Minimum optical phonon frequency, Debye temperature and Poisson's ratio across crystals of space group Pmm2

The minimum optical phonon frequency, Debye temperature and Poisson's ratio shown below for 13 crystals of space group Pmm2 were calculated with SevenNet-0, with every run done in SevenNet.

| crystal | min. optical phonon at Γ (cm⁻¹) | elastic Debye temperature (K) | Poisson's ratio |
|---|---|---|---|
| NbVN2 | 116.5 | 601 | 0.344 |
| WMo3C4 | 88.2 | 557 | 0.332 |
| HfTiMo2N4 | 73.3 | 478 | 0.357 |
| ZrHfMo2N4 | 78.5 | 460 | 0.363 |
| FeCoNi2 | 80.9 | 352 | 0.354 |
| MnCoNiPt | 94.3 | 323 | 0.315 |
| Ni2PdPt | 79.5 | 271 | 0.395 |
| Fe2CoNi2Pt3 | 61.5 | 270 | 0.356 |
| NiCu5Sn2 | 68.1 | 222 | 0.411 |
| In2CuAg4Pd | 43.4 | 167 | 0.420 |
| YZrHf2 | 42.8 | 123 | 0.440 |
| LuZrHf2 | 38.9 | 115 | 0.443 |
| NiAu2Pd3Sn2 | 20.1 | 108 | 0.471 |

There is a general trend for the Poisson's ratio to fall as the minimum optical phonon frequency rises, although it does not hold for every crystal. The rule does not hold for every pair. Although Ni2PdPt has the higher minimum optical phonon frequency (79.5 cm⁻¹, compared with 61.5 cm⁻¹ for Fe2CoNi2Pt3), its Poisson's ratio of 0.395 is higher than the 0.356 of Fe2CoNi2Pt3.